For 11 crystals that contain selenium, maximum zone-centre phonon frequency without LO shift and density were computed at the SevenNet-0 level with SevenNet 0.13.0, as listed below.

```
crystal      structure  max. phonon at Γ, no LO shift (cm⁻¹)  density (g/cm³)
Mg2SeSO8          Amm2                                  1129             3.28
Rb2PbSeSO6        R-3m                                   862             4.61
TiSe2O6         P2_1/c                                   850             3.66
AlCuSeS             Cc                                   388             4.11
MgAlGaSe4          I-4                                   330             3.97
PtSnSeS3          Ima2                                   313             5.64
Mg3ZnSe4          Cmmm                                   292             4.57
Hg8Te3Se2S3       P4mm                                   263             6.61
Mg4Te2SeS         C2/m                                   253             4.17
MnCdSe2           P3m1                                   209             4.84
PbSe          P6_3/mmc                                    98             6.37
```

Where the density is higher, the maximum zone-centre phonon frequency without LO shift is usually lower. Rb2PbSeSO6 and MgAlGaSe4 go against this: Rb2PbSeSO6 has the higher density (4.61 g/cm³ against 3.97 g/cm³), yet its maximum zone-centre phonon frequency without LO shift is higher, 862 cm⁻¹ against 330 cm⁻¹. Of all entries, Hg8Te3Se2S3 reaches the highest density (6.61 g/cm³), while Mg2SeSO8 has the lowest (3.28 g/cm³).

Whether every crystal here can actually be made is not settled by these calculations, and some are known only on paper.